Results for point defects in crystals that contain barium, distance to the site's neighbours and density of states near the Fermi level

Calculated distance to the site's neighbours and density of states near the Fermi level are given for 16 point defects in crystals that contain barium. The calculations were done with PBEsol in VASP 6.6.1.

| crystal | crystal structure | defect | mean distance to neighbours (Å) | DOS within 0.4 eV of the Fermi level (states/eV per atom) |
|---|---|---|---|---|
| BaMg2 | P6_3/mmc | Ca-doped, cell of 36 atoms | 3.80 | 0.8 |
| BaPd5 | P6/mmm | Cs-doped, cell of 36 atoms | 3.40 | 0.9 |
| BaRh2 | cubic Laves | La-doped, cell of 24 atoms | 3.18 | 1.2 |
| BaPtSb | P-6m2 | In-doped, cell of 24 atoms | 2.65 | 0.6 |
| BaCu2AsP | I4mm | Sn-doped, cell of 25 atoms | 2.61 | 0.4 |
| BaPd2As2 | I4/mmm | Pt-doped, cell of 25 atoms | 2.53 | 0.5 |
| BaAl9Fe2 | P6/mmm | Ni-doped, cell of 24 atoms | 2.48 | 0.4 |
| BaSrSi4 | P2/m | Al-doped, cell of 24 atoms | 2.44 | 0.3 |
| BaTaO3 | R-3m | 25% La, −2% biaxial strain in the (111) plane | 2.26 | 0.3 |
| BaNi2As2 | I4/mmm | 10% P | 2.19 | 0.7 |
| Ba2CoWO6 | Fm-3m | Sb-doped, cell of 40 atoms | 2.13 | 0.3 |
| BaNa2BrN | P4/mmm | 25% Cd | 2.08 | 0.2 |
| Ba2RuSnO6 | P4/mmm | Sb-doped, cell of 40 atoms | 1.99 | 0.4 |
| KBa2Nb3O9 | P-3m1 | 16.7% W | 1.99 | 0.2 |
| Ba2LaTaCu2O8 | P4/mmm | Ga-doped, cell of 28 atoms | 1.95 | 0.1 |
| BaMoO3 | cubic perovskite | 16.7% N | 1.92 | 0.3 |

A tendency is seen between density of states near the Fermi level and distance to the site's neighbours. Where the density of states near the Fermi level is higher, the distance to the site's neighbours is mostly larger too. Against this tendency, the distance to the site's neighbours of BaNi2As2 with 10% P (2.19 Å) is smaller than that of Sn-doped BaCu2AsP (2.61 Å), although BaNi2As2 with 10% P has a higher density of states near the Fermi level (0.7 states/eV per atom against 0.4 states/eV per atom).

A further exception is given by Sb-doped Ba2RuSnO6 and Al-doped BaSrSi4. The density of states near the Fermi level of Sb-doped Ba2RuSnO6 is higher, 0.4 states/eV per atom compared with 0.3 states/eV per atom. Its distance to the site's neighbours, however, is smaller: 1.99 Å for Sb-doped Ba2RuSnO6, 2.44 Å for Al-doped BaSrSi4. The crystals that contain oxygen number 6. A mean distance to the site's neighbours of 2.04 Å is found for them, against 2.74 Å for the rest. At the top of the range in distance to the site's neighbours stands Ca-doped BaMg2, with 3.80 Å. At the bottom stands BaMoO3 with 16.7% N, with 1.92 Å.